Using PW91 in SIESTA 5.4.2, volume per atom, density and formation energy were calculated for 8 crystals of space group C2/m, and the table gives the results. Usually the volumes from PW91 are a little larger than measured ones, and the densities a little lower.

```
crystal,volume per atom (Å³),density (g/cm³),formation energy (eV/atom)
Sn6Se5S,27.9,5.648,-0.4979
ZrHfV4N6,10.1,7.668,-1.4384
ZrTiZn2O6,12.8,4.740,-2.5242
ZrZnO3,13.7,4.968,-2.6476
AlInO3,11.4,5.548,-2.1771
Al2CuRh,14.1,6.506,-0.4586
Cd2SeS,22.0,6.331,-0.5887
BaMoAs2O8,15.6,4.529,-1.6574
```

At the top of the range, ZrHfV4N6 reaches a density of 7.668 g/cm³. At the bottom stands BaMoAs2O8 with 4.529 g/cm³. Crystals with a higher density mostly have a higher formation energy as well, though not without exceptions. Compare ZrHfV4N6 with Sn6Se5S: ZrHfV4N6 has the higher density, 7.668 g/cm³ against 5.648 g/cm³, and still its formation energy (-1.4384 eV/atom) is lower than that of Sn6Se5S (-0.4979 eV/atom). Likewise, ZrZnO3 has a higher density than BaMoAs2O8 (4.968 g/cm³ vs. 4.529 g/cm³), and still the formation energy of ZrZnO3, -2.6476 eV/atom, is lower than that of BaMoAs2O8, -1.6574 eV/atom.